**Point defects in crystals that contain hafnium: defect formation energy and maximum gap near the Fermi level**

The values in the following table are defect formation energy and maximum gap near the Fermi level for 12 point defects in crystals that contain hafnium, all computed with PBEsol in SIESTA.

```
crystal    crystal structure                                                              defect  defect formation energy (eV)  max. gap near the Fermi level (eV)
Zr3HfO8                I-42m                          Zr vacancy (site 1 of 2), cell of 23 atoms                        16.981                                3.73
ZrHfO4                 P-4m2                                        Zr vacancy, cell of 23 atoms                        16.570                                3.01
ZrHfSi2O8              I-4m2                          Si vacancy (site 2 of 2), cell of 35 atoms                        14.773                                3.65
HfSnO4                    Cm                          Sn vacancy (site 2 of 2), cell of 35 atoms                        11.274                                1.47
Ca6HfO8                Fm-3m                           O vacancy (6-fold site), cell of 29 atoms                         7.485                                2.70
Hf2SnS6                    –                                 Hf vacancy, sheet, cell of 26 atoms                         7.222                                1.14
HfO2                P4_2/nmc  O vacancy, −3% biaxial strain in the (001) plane, cell of 23 atoms                         6.198                                2.59
Hf3GeO8                P-4m2                   Ge-on-Hf antisite (site 1 of 2), cell of 24 atoms                         5.535                                4.71
HfZn4SiO8                I-4                                   Zn interstitial, cell of 29 atoms                         2.649                                1.41
HfSi2N4                  R3m                   Si-on-Hf antisite (4-fold site), cell of 28 atoms                         1.130                                2.06
HfC              zinc blende                                   Cu interstitial, cell of 33 atoms                        -0.680                                0.29
HfSiO4                I4_1/a                                 Hf-on-Si antisite, cell of 24 atoms                        -1.309                                4.61
```

Across these crystals, the defect formation energy does not follow the maximum gap near the Fermi level in any obvious way. Taking the 3 crystals that contain zirconium separately, their mean defect formation energy comes to 16.108 eV, while the others average 4.389 eV. The defect energies are for neutral defects, with atoms exchanged with the pure elements.